The table lists 6 crystals that contain silver with their effective electron mass and maximum zone-centre phonon frequency without LO shift. We calculated these values with r2SCAN+rVV10, using the unnamed plane-wave code.

| crystal | structure | electron mass (mₑ) | max. phonon at Γ, no LO shift (cm⁻¹) |
|---|---|---|---|
| Cu3AgO2 | R-3m | 0.9 | 642.83 |
| AgAu3O2 | R-3m | 0.7 | 576.13 |
| K5AgS3 | P-62m | 0.3 | 259.64 |
| K5AgSe3 | P-62m | 0.3 | 175.11 |
| K5AgTe3 | P-62m | 0.3 | 149.27 |
| NaAgSe | P4/nmm | 0.1 | 179.20 |

A larger effective electron mass usually goes with a higher maximum zone-centre phonon frequency without LO shift in this set. An exception appears for K5AgTe3 and NaAgSe. Their effective electron masses are 0.3 mₑ and 0.1 mₑ, so the effective electron mass of K5AgTe3 is larger. Their maximum zone-centre phonon frequencies without LO shift are 149.27 cm⁻¹ and 179.20 cm⁻¹, so the maximum zone-centre phonon frequency without LO shift of K5AgTe3 is lower.